### Calculated volume per atom and formation energy for crystals of four elements

Below you will find volume per atom and formation energy of 11 crystals of four elements. The numbers come from rev-vdW-DF2 calculations run in VASP 6.6.1. The mean atomic mass column is worked out from the formula and is not an output of the calculations.

| crystal | volume per atom (Å³) | formation energy (eV/atom) | mean atomic mass (u) |
|---|---|---|---|
| LuAl2BiO6 (P4/mmm) | 10.3 | −2.8083 | 53 |
| ZnGa2SiO6 (P-6m2) | 10.7 | −1.9280 | 33 |
| HfSiSnC (R3m) | 17.7 | 0.2507 | 84 |
| TaWMo2S8 (Cm) | 18.0 | −1.0603 | 68 |
| SiGeAsP (R3m) | 21.1 | 0.1989 | 52 |
| BaInH2N (P-6m2) | 22.0 | 0.1408 | 54 |
| HfWTe2S2 (P-6m2) | 23.4 | −0.7929 | 114 |
| WMo3Te7S (P3m1) | 24.3 | −0.2737 | 116 |
| WSnTe3Se (P3m1) | 27.2 | −0.0220 | 127 |
| CdSnTeSe (Pmn2_1) | 29.9 | −0.3704 | 109 |
| CdSnI2Br2 (C2/m) | 35.4 | −0.9285 | 107 |

CdSnI2Br2 comes out on top for volume per atom with 35.4 Å³, while LuAl2BiO6 sits at the bottom with 10.3 Å³. In most cases a larger volume per atom goes along with a higher mean atomic mass. CdSnI2Br2 goes against this: its volume per atom is larger than that of WMo3Te7S (35.4 Å³ against 24.3 Å³), yet its mean atomic mass is lower (107 u against 116 u). Taking the 4 crystals that contain tin as one group, their mean volume per atom is 27.5 Å³, while the rest of the table averages 18.5 Å³.